# Table of substitution energy, change in volume per atom and distance to the site's neighbours, point defects in crystals that contain titanium

Below, 10 point defects in crystals that contain titanium with their substitution energy, change in volume per atom and distance to the site's neighbours, each value calculated at the HSE06 level in the unnamed plane-wave code.

```
crystal	crystal structure	defect	substitution energy (eV)	change in volume (%)	mean distance to neighbours (Å)
TiAl	P4/mmm	Ge-doped, cell of 32 atoms	-0.4	-0.499	2.8200
TiAl3	Cu3Au type	Zr-doped, cell of 32 atoms	-0.4	1.312	2.8503
Ti2In5	P4/mbm	Hf-doped, cell of 28 atoms	-0.1	1.190	3.0502
TiSi2	Fddd	V-doped, cell of 36 atoms	0.2	-0.965	2.6257
Ti5Se4	I4/m	Hf-doped, cell of 27 atoms	0.3	1.429	2.7222
Ti3AlC	Pm-3m	Nb-doped, cell of 40 atoms	0.6	0.389	2.1484
TiZnO3	R-3	Hg-doped, cell of 40 atoms	3.3	2.311	2.3186
Ti2O3	R-3c	Cd-doped, cell of 40 atoms	4.3	1.564	2.2585
TiBi2O5	Cmc2_1	P-doped, cell of 32 atoms	5.5	4.126	2.3792
SrTiO3	I4/mcm	Ba-doped, cell of 40 atoms	11.7	6.914	2.3236
```

There is a positive tendency between substitution energy and change in volume per atom. Where the substitution energy is higher, the change in volume per atom is mostly larger too. V-doped TiSi2 and Zr-doped TiAl3 do not fit the tendency. The substitution energy of V-doped TiSi2 is higher (0.2 eV against -0.4 eV), while its change in volume per atom is smaller (-0.965 % against 1.312 %). 4 of the crystals contain oxygen. Their mean substitution energy is 6.2 eV, compared with 0.0 eV for the rest.